Below are the minimum direct gaps of 15 crystals of three elements. They were calculated with AM05. The program was Quantum ESPRESSO 7.5. The crystal structures had been relaxed beforehand with a different method, LDA. The column for mean atomic mass needs no calculation. It is taken from the chemical formula.

| crystal | structure | mean atomic mass (u) | minimum direct gap (eV) |
|---|---|---|---|
| Si2GeO6 | C222 | 24.98 | 4.9 |
| MgZnO2 | R-3m | 30.42 | 3.1 |
| Zn5HgTe6 | P3m1 | 107.76 | 0.7 |
| Lu2MgO4 | I4/mmm | 62.61 | 3.7 |
| MgMoN2 | P6_3/mmc | 37.07 | 1.9 |
| Si2SnO6 | C2 | 30.10 | 3.7 |
| HfSi2O6 | C222 | 36.74 | 5.4 |
| Rb2PdTe2 | Immm | 106.51 | 1.3 |
| NaIO4 | I4_1/a | 35.65 | 2.0 |
| B6Sb5P | P3m1 | 58.72 | 0.6 |
| Na3PS4 | P-42_1c | 28.52 | 2.1 |
| Zn5HgS6 | P3m1 | 59.99 | 1.0 |
| Zn5HgSe6 | P3m1 | 83.44 | 0.4 |
| B6Sb5As | P3m1 | 62.38 | 0.8 |
| AgInTe2 | I-42d | 119.47 | 0.2 |

Where the minimum direct gap is larger, the mean atomic mass is usually lower. Lu2MgO4 and MgMoN2 form an exception. Lu2MgO4 has the larger minimum direct gap of the two, with 3.7 eV against 1.9 eV. Its mean atomic mass, however, is higher, with 62.61 u against 37.07 u.